# Calculated density, effective electron mass and volume per atom for crystals of space group C2

This table holds density, effective electron mass and volume per atom of 11 crystals of space group C2, each computed with r2SCAN using VASP 6.6.1.

| crystal | density (g/cm³) | electron mass (mₑ) | volume per atom (Å³) |
|---|---|---|---|
| Cd4Bi6ICl | 7.2 | 0.3 | 35.95 |
| Cd2Cu3AgI8 | 5.3 | 0.3 | 34.45 |
| TiHg4GeSe8 | 6.7 | 0.2 | 27.66 |
| Al4GaSb2AsP2 | 3.8 | 0.3 | 24.25 |
| Al2B3Sb5 | 5.2 | 0.3 | 22.31 |
| SiGeS2O2 | 2.8 | 0.8 | 19.23 |
| Ti2SnO6 | 3.2 | 1.9 | 17.73 |
| Zr3Ge3N8 | 5.6 | 0.7 | 12.78 |
| Li3Cu5O4 | 4.5 | 2.2 | 12.45 |
| Ge3SnO7 | 5.6 | 0.9 | 12.01 |
| Li7Mn4IrO12 | 5.2 | 2.4 | 8.71 |

The effective electron mass spans 0.2 mₑ (TiHg4GeSe8) to 2.4 mₑ (Li7Mn4IrO12). As a rule, though not without exceptions, a crystal with a larger effective electron mass has a smaller volume per atom. The comparison between Cd4Bi6ICl and TiHg4GeSe8 breaks the pattern. The effective electron mass is 0.3 mₑ for Cd4Bi6ICl and 0.2 mₑ for TiHg4GeSe8, but the volume per atom of Cd4Bi6ICl, 35.95 Å³, is larger than the 27.66 Å³ found for TiHg4GeSe8. The 5 crystals that contain oxygen have a mean effective electron mass of 1.6 mₑ. The others average 0.3 mₑ.